This table gives calculated values of the volume per atom and density for 7 crystals of two elements, with every calculation done in VASP at the LDA level. LDA usually gives volumes slightly smaller than measured, and therefore densities that are slightly too high.

| crystal | structure | volume per atom (Å³) | density (g/cm³) |
|---|---|---|---|
| SrCa | WC type | 43.58 | 2.4 |
| SiC | Cmc2_1 | 10.15 | 3.3 |
| SrC2 | C2/c | 18.00 | 3.4 |
| TiH | P4_2/mmc | 9.42 | 4.3 |
| CuO | P4/mmm | 10.39 | 6.4 |
| AlNi3 | Fm-3m | 10.61 | 7.9 |
| AlW | Imma | 14.93 | 11.7 |

Knowing the volume per atom of a crystal in this table does not give a clear indication of its density. To obtain the density, the mean atomic mass is divided by the volume per atom, and when these are in u and Å³ respectively, the result is multiplied by 1.6605 to express it in g/cm³. Of all the crystals in the table, AlW has the highest density at 11.7 g/cm³, while SrCa has the lowest density at 2.4 g/cm³.